## Calculated density, volume per atom and density of states near the Fermi level of crystals of space group P6_3/mmc

We used VASP with PBEsol to calculate the density, volume per atom and density of states near the Fermi level of 18 crystals of space group P6_3/mmc. The table shows the values.

```
crystal  density (g/cm³)  volume per atom (Å³)  DOS within 0.2 eV of the Fermi level (states/eV per atom)
ScAs                4.06                  24.5                                                        0.1
Ca2Si               2.38                  25.2                                                        0.1
AlAu2              14.31                  16.3                                                        0.2
AgAu2              16.22                  17.1                                                        0.3
AlAs                3.86                  21.9                                                        0.3
Zr2TlC              9.16                  18.1                                                        0.3
LaAl3               4.21                  21.7                                                        0.3
BaMnS3              4.61                  20.8                                                        0.3
CdCuSi              6.85                  16.5                                                        0.4
NbNi3               9.41                  11.9                                                        0.6
CaNi2Si             4.68                  16.5                                                        0.6
Ti2InN              6.65                  14.0                                                        0.6
Ni3Ge               9.41                  11.0                                                        0.6
CoCuSn              9.63                  13.9                                                        0.7
CrNiGe              8.44                  12.0                                                        0.8
Ni3Sb               9.94                  12.4                                                        0.8
Ir                 22.62                  14.1                                                        1.0
DyMg2               4.62                  25.3                                                        2.6
```

Of all entries, DyMg2 has the largest volume per atom (25.3 Å³). Ni3Ge has the smallest (11.0 Å³). There is a tendency for the volume per atom to decrease as the density increases. Compare AgAu2 and CrNiGe. The density is 16.22 g/cm³ for AgAu2 and 8.44 g/cm³ for CrNiGe. The volume per atom of AgAu2, 17.1 Å³, is nevertheless larger than that of CrNiGe, 12.0 Å³. The atoms of AgAu2 are heavier on average than those of CrNiGe (167.27 u and 61.11 u). This explains why AgAu2 is the denser crystal even though it has the larger volume per atom. A second deviation occurs for Ir and Ni3Ge. Although the density of Ir is higher (22.62 g/cm³ against 9.41 g/cm³), its volume per atom is larger (14.1 Å³ against 11.0 Å³). Ir is denser than Ni3Ge despite its larger volume per atom, because its atoms are heavier on average, at 192.22 u against 62.18 u. With almost equal densities (4.68 g/cm³ and 4.62 g/cm³), CaNi2Si and DyMg2 still differ in volume per atom: 16.5 Å³ against 25.3 Å³. Averaged over the 5 crystals that contain nickel, the volume per atom is 12.8 Å³. The other crystals average 19.2 Å³.